A survey of films that contain mercury: computed electron affinity and minimum direct gap

Calculations with VASP at the r2SCAN level supply the electron affinity and minimum direct gap of the 12 films that contain mercury assembled in the table.

| crystal | crystal structure | film | electron affinity (eV) | minimum direct gap (eV) |
|---|---|---|---|---|
| MgHgTeSe(11-20) | R3m | 6.7 Å | 3.788 | 1.76 |
| Zn2CdHg3Te6(010) | Cm | 20.1 Å | 4.263 | 0.96 |
| ZnHgS2(10-10) | P6_3mc | 6.8 Å | 4.429 | 1.30 |
| Zn2HgTe3(11-20) | P3m1 | 4.4 Å | 3.377 | 2.17 |
| HgP4(010) | P2_1/c | 10.4 Å | 4.422 | 0.68 |
| Cd2Hg2Te3Se(11-20) | R3m | 9.3 Å | 4.179 | 1.24 |
| MgHg2S3(11-20) | P3m1 | 6.2 Å | 4.201 | 1.77 |
| Zn2CdHg2Te5(010) | Imm2 | 4.5 Å | 3.493 | 1.78 |
| Hg3Te2Se(100) | I-4m2 | 9.0 Å | 4.422 | 0.79 |
| MgCdHg3S5(100) | Imm2 | 8.3 Å | 4.550 | 1.44 |
| HgGeS(11-20) | P3m1 | 7.1 Å | 4.151 | 1.47 |
| KHgS(001) | C2/m | 14.2 Å | 1.843 | 1.49 |

KHgS(001) has the smallest electron affinity in the table, 1.843 eV, whereas that of MgCdHg3S5(100), 4.550 eV, is the largest. The data suggest that the electron affinity is generally smaller in crystals whose minimum direct gap is larger. One departure from the trend concerns MgCdHg3S5(100) and Zn2CdHg3Te6(010). Although the minimum direct gap of MgCdHg3S5(100) is larger, at 1.44 eV compared with 0.96 eV, its electron affinity is larger, 4.550 eV against 4.263 eV.